**The minimum optical phonon frequency, volume per atom and maximum zone-centre phonon frequency without LO shift of crystals that contain boron**

For 11 crystals that contain boron, the minimum optical phonon frequency, volume per atom and maximum zone-centre phonon frequency without LO shift were calculated with rev-vdW-DF2, using CP2K 2026.2, and are collected in the table below.

| crystal | structure | min. optical phonon at Γ (cm⁻¹) | volume per atom (Å³) | max. phonon at Γ, no LO shift (cm⁻¹) |
|---|---|---|---|---|
| B2SbP | R3m | 149.9 | 15.1 | 745.6 |
| TiB2 | P6/mmm | 517.1 | 8.5 | 877.4 |
| BN | P-6m2 | 103.1 | 8.9 | 1357.1 |
| In2BP3 | I-4m2 | 49.6 | 20.8 | 594.2 |
| InBSbN | P3m1 | 64.4 | 17.9 | 823.7 |
| B2Te5 | I4/m | 83.0 | 27.0 | 598.8 |
| B2AsN | P-4m2 | 315.4 | 9.7 | 836.1 |
| B3As2P | Imm2 | 181.6 | 13.2 | 761.6 |
| CoB | Cmcm | 188.5 | 7.8 | 673.6 |
| B3AsP2 | Imm2 | 220.6 | 12.4 | 791.0 |
| MoB | Cmcm | 190.8 | 10.4 | 669.5 |

There is a general trend in the table. When the minimum optical phonon frequency is higher, the volume per atom is in most cases smaller. Compare B2AsN with CoB: the minimum optical phonon frequency is higher for B2AsN (315.4 cm⁻¹) than for CoB (188.5 cm⁻¹), while the volume per atom of B2AsN (9.7 Å³) is larger than that of CoB (7.8 Å³). This is an exception to the tendency.